**Data set on films with (001) faces, with band gap, electron affinity and ionisation energy**

This entry records band gap, electron affinity and ionisation energy of 6 films with (001) faces. The values were calculated with PBE+D3(BJ), using GPAW 26.7.0. Before these calculations, the structures had been relaxed with PBE.

\begin{tabular}{lrrrrr}
\hline
crystal & crystal structure & film & band gap (eV) & electron affinity (eV) & ionisation energy (eV) \\
\hline
RbF(001) & rock salt & 17.2 Å & 4.877 & 0.807 & 5.68 \\
SiO2(001) & rutile & 8.1 Å & 2.501 & 4.325 & 6.83 \\
Ge3SeO5(001) & – & 11 Å, Se at the surface & 1.247 & 5.073 & 6.32 \\
AlInO3(001) & C2/m & 5.9 Å & 0.981 & 5.487 & 6.47 \\
SnO2(001) & rutile & 9.7 Å & 0.285 & 5.966 & 6.25 \\
GeO2(001) & rutile & 7.3 Å & 0.433 & 6.600 & 7.03 \\
\hline
\end{tabular}

The largest band gap was found for RbF(001), at 4.877 eV. The smallest band gap was that of SnO2(001), at 0.285 eV. On the whole, a larger electron affinity went with a smaller band gap in this table. Against this tendency, GeO2(001) had a larger electron affinity than SnO2(001) (6.600 eV and 5.966 eV) but a larger band gap (0.433 eV and 0.285 eV).